Here are mean nearest-neighbour distance and density of states near the Fermi level for 8 crystals of three elements. All values come from PBE calculations run in CP2K.

| crystal | structure | mean nearest-neighbour distance (Å) | DOS within 0.2 eV of the Fermi level (states/eV per atom) |
|---|---|---|---|
| SrSnS3 | Amm2 | 2.7110 | 0.28 |
| Al3CuPt | I4mm | 2.6574 | 0.31 |
| LiTiO2 | R-3m | 2.0813 | 0.44 |
| Al5PtW2 | P4/mmm | 2.7302 | 0.54 |
| LaPt2Si2 | I4/mmm | 2.6456 | 0.59 |
| Hf3NiSi4 | Pm | 2.4834 | 0.50 |
| Ni2SiGe | P2_1 | 2.3692 | 0.40 |
| HfAlNi | P-62m | 2.5656 | 0.47 |

There is no obvious pattern linking density of states near the Fermi level to mean nearest-neighbour distance among these crystals. LaPt2Si2 comes out with the highest density of states near the Fermi level, 0.59 states/eV per atom. The lowest density of states near the Fermi level belongs to SrSnS3, at 0.28 states/eV per atom. With mean nearest-neighbour distance values of 2.7110 Å and 2.7302 Å, SrSnS3 and Al5PtW2 are almost level, yet their densities of states near the Fermi level differ clearly (0.28 states/eV per atom against 0.54 states/eV per atom).